# Table of outward shift of the neighbours and maximum shift of a host atom for tin vacancies in crystals that contain tin

Calculations with GFN1-xTB, carried out in tblite 0.8.0, gave the outward shift of the neighbours and maximum shift of a host atom of 13 tin vacancies in crystals that contain tin shown in the table.

| crystal | crystal structure | defect | mean outward shift of neighbours (Å) | max. shift of a host atom (Å) |
|---|---|---|---|---|
| SiGe6Sn5 | P31m | Sn vacancy (site 2 of 2), cell of 35 atoms | -0.8 | 2.57 |
| Si7Sn2C | Cm | Sn vacancy (site 2 of 2), cell of 29 atoms | -0.7 | 1.37 |
| Si3Sn | R3 | Sn vacancy (site 3 of 3), cell of 23 atoms | -0.5 | 1.29 |
| Ge5Sn3 | P3m1 | Sn vacancy (next to 4 Sn), cell of 31 atoms | -0.8 | 1.02 |
| SiSn9 | R3m | Sn vacancy (site 5 of 9), cell of 29 atoms | -0.8 | 0.90 |
| SiSn3 | P-4m2 | Sn vacancy (next to 4 Sn), cell of 31 atoms | -0.8 | 0.84 |
| Si3GeSn2 | Imm2 | Sn vacancy (next to 2 Si and 2 Sn), cell of 29 atoms | -0.6 | 0.69 |
| Si5Sn3 | P3m1 | Sn vacancy (next to 4 Sn), cell of 31 atoms | -0.6 | 0.66 |
| SiGe3Sn2 | P3m1 | Sn vacancy (site 2 of 2), cell of 23 atoms | -0.3 | 0.47 |
| Ge5Sn | Cm | Sn vacancy (site 2 of 2), cell of 35 atoms | -0.3 | 0.46 |
| SiGe7Sn2 | Cm | Sn vacancy (next to 3 Ge and 1 Si), cell of 29 atoms | -0.1 | 0.44 |
| SiGe4Sn3 | P3m1 | Sn vacancy (site 1 of 3), cell of 31 atoms | -0.3 | 0.42 |
| Ge3Sn | Fmm2 | Sn vacancy, cell of 31 atoms | -0.2 | 0.21 |

Of the crystals in the table, the Sn vacancy in SiGe6Sn5 had the largest maximum shift of a host atom (2.57 Å) and the Sn vacancy in Ge3Sn the smallest maximum shift of a host atom (0.21 Å). When the crystals were compared pairwise, the one with the larger outward shift of the neighbours usually had the smaller maximum shift of a host atom. Compared with the Sn vacancy in SiSn3, the Sn vacancy in Si3Sn had a larger outward shift of the neighbours (-0.5 Å against -0.8 Å) but a larger maximum shift of a host atom (1.29 Å against 0.84 Å), contrary to the trend.